**Crystals of space group P4mm compared by degree of spin polarisation near the Fermi level and density of states near the Fermi level**

For 10 crystals of space group P4mm, the table gives the degree of spin polarisation near the Fermi level and density of states near the Fermi level that r2SCAN calculations in VASP yield. A relaxation with PBEsol precedes these calculations and supplies the structures. The calculations do not produce the mean atomic mass. It follows from the formula.

| crystal | degree of spin polarisation (%) | DOS within 0.2 eV of the Fermi level (states/eV per atom) | mean atomic mass (u) |
|---|---|---|---|
| CoNi3Pt4 | 63.8 | 1.0 | 126.92 |
| FeNi3Pt4 | 61.0 | 0.9 | 126.53 |
| FeCo2Ni2Pt3 | 63.8 | 0.9 | 109.54 |
| Co3Ni3Ru2 | 31.5 | 0.8 | 69.38 |
| MnCoNiPd | 61.9 | 0.7 | 69.75 |
| Fe5Co3NiPt | 55.0 | 0.6 | 70.98 |
| Al2CoNi3 | 15.2 | 0.5 | 48.16 |
| Na2Mn2AsP | 25.9 | 0.5 | 43.63 |
| Cr2Cu2AsP | 3.4 | 0.3 | 56.16 |
| Mn2Cu2PbAs | 9.8 | 0.3 | 86.52 |

Crystals with a higher density of states near the Fermi level mostly have a higher degree of spin polarisation near the Fermi level as well. The tendency does not hold for FeNi3Pt4 and MnCoNiPd. Although FeNi3Pt4 has a higher density of states near the Fermi level (0.9 states/eV per atom against 0.7 states/eV per atom), its degree of spin polarisation near the Fermi level is lower than that of MnCoNiPd (61.0 % against 61.9 %). The 7 crystals that contain nickel have a mean degree of spin polarisation near the Fermi level of 50.3 %, the others a mean of 13.0 %.